For 7 point defects in crystals that contain arsenic, the table gives maximum gap near the Fermi level, distance to the site's neighbours, change in volume per atom and substitution energy. The values come from PBE calculations run in the unnamed code.

| crystal | crystal structure | defect | max. gap near the Fermi level (eV) | mean distance to neighbours (Å) | change in volume (%) | substitution energy (eV) |
|---|---|---|---|---|---|---|
| Al2In2AsP3 | Pmm2 | Ge-doped, cell of 32 atoms | 0.76 | 2.494 | 0.97 | 1.9 |
| AlGa3As2P2 | Cm | Cd-doped, cell of 32 atoms | 0.87 | 2.558 | 1.28 | 1.6 |
| Al2AsP | Cm | Te-doped, cell of 48 atoms | 1.46 | 2.701 | 0.70 | 1.2 |
| Al3AsP2 | P3m1 | Se-doped, cell of 48 atoms | 1.20 | 2.552 | 0.59 | 0.8 |
| In6AsP5 | C222 | Zn-doped, cell of 24 atoms | 0.36 | 2.441 | −2.16 | 0.6 |
| GaB5As6 | Cm | Ge-doped, cell of 36 atoms | 0.28 | 2.101 | −0.26 | 0.5 |
| Al6As3P2N | P31m | Er-doped, cell of 36 atoms | 0.34 | 2.290 | 1.94 | −0.1 |

The largest change in volume per atom in the table belongs to Er-doped Al6As3P2N, at 1.94 %, and the smallest to Zn-doped In6AsP5, at −2.16 %. Distance to the site's neighbours does not follow change in volume per atom in any clear way here.

The energies assume neutral defects and atoms exchanged with the pure elements.